The table below lists the Young's modulus, Poisson's ratio and elastic constant C44 of 12 crystals of three elements, which I calculated with PET-OMat-S in UPET. The mean atomic mass in the table is not a result of the calculations but follows directly from the chemical formula.

```
crystal            Young's modulus (GPa)  mean atomic mass (u)  Poisson's ratio  C44 (GPa)
ZrGeN2 (P4/mmm)                    208.1                 47.97             0.31      48.30
CoCu2Ag (P3m1)                     122.2                 73.47             0.35      37.17
Ga2AsP (R-3m)                       80.1                 61.34             0.33      39.19
Sn3PbSe4 (Pm-3m)                    57.6                109.90             0.29      11.72
TiGa2Ag (Heusler)                   46.2                 73.80             0.41      19.54
Co5CuTe8 (F-43m)                    76.5                 98.50             0.33      25.21
ZnSiS3 (R3c)                        77.2                 37.93             0.34      17.59
NaGaS2 (I4/mcm)                     35.5                 39.21             0.31      11.11
Mg3HgS4 (P3m1)                      49.3                 50.22             0.35      17.66
HfTa2C3 (P-3m1)                    464.1                 96.07             0.23     219.02
CoIr2Ru2 (R3m)                     438.0                129.10             0.24     152.82
GdHf2Ge2 (I4/mmm)                   93.8                131.90             0.32      49.81
```

The elastic constant C44 and the Young's modulus mostly rise together in this table: a higher elastic constant C44 usually goes with a higher Young's modulus. This does not hold for TiGa2Ag and Sn3PbSe4. Although the elastic constant C44 of TiGa2Ag is higher (19.54 GPa compared with 11.72 GPa), its Young's modulus of 46.2 GPa is lower than the 57.6 GPa of Sn3PbSe4. In this set, the elastic constant C44 is highest for HfTa2C3 and lowest for NaGaS2.